# Summary of volume per atom and density across crystals of space group P-3m1 that contain nitrogen

I've put the volume per atom and density of 17 crystals of space group P-3m1 that contain nitrogen into the table below. The figures come from PBE calculations run in VASP. The mean atomic masses come straight from the chemical formulae rather than from the calculations.

| crystal | volume per atom (Å³) | density (g/cm³) | mean atomic mass (u) |
|---|---|---|---|
| Al2B2N | 9.1 | 3.28 | 18 |
| Al2NF3 | 9.2 | 3.75 | 21 |
| Al3BN2 | 9.3 | 3.54 | 20 |
| ScAl2N3 | 9.5 | 4.12 | 23 |
| AlGa5N6 | 9.5 | 6.68 | 38 |
| ScAlN2 | 10.2 | 4.05 | 25 |
| MgGe2N3 | 10.2 | 5.71 | 35 |
| Hf2AlN3 | 10.7 | 11.00 | 71 |
| Zn2SnN3 | 11.2 | 7.20 | 49 |
| YNbN2 | 12.8 | 6.82 | 52 |
| LiGe4N3 | 13.4 | 5.26 | 42 |
| Zn2SiN | 13.4 | 5.35 | 43 |
| Zn2SnN2 | 13.8 | 6.66 | 55 |
| BSi2N | 14.3 | 2.35 | 20 |
| TaN | 14.7 | 10.99 | 97 |
| Hf2TaN2 | 16.6 | 11.34 | 113 |
| LiPr3N2 | 23.8 | 5.31 | 76 |

Hf2TaN2 has the highest density in the table, at 11.34 g/cm³, and BSi2N the lowest, at 2.35 g/cm³. If you compare two crystals, the one with the higher mean atomic mass usually has the higher density as well.

LiPr3N2 goes against this: its mean atomic mass is higher than that of AlGa5N6 (76 u against 38 u), yet its density is lower (5.31 g/cm³ against 6.68 g/cm³). Although the atoms of LiPr3N2 are heavier than those of AlGa5N6, it is still less dense, because its volume per atom is larger: 23.8 Å³ compared with 9.5 Å³. There's a further case with LiGe4N3 and MgGe2N3. Of the two, LiGe4N3 has the higher mean atomic mass, 42 u compared with 35 u, but its density of 5.26 g/cm³ is lower than the 5.71 g/cm³ of MgGe2N3. The lower density of LiGe4N3 despite its heavier atoms comes down to volume. Each atom occupies 13.4 Å³, while in MgGe2N3 the figure is 10.2 Å³. The 3 crystals that contain boron have a mean density of 3.06 g/cm³, compared with 6.73 g/cm³ for the rest.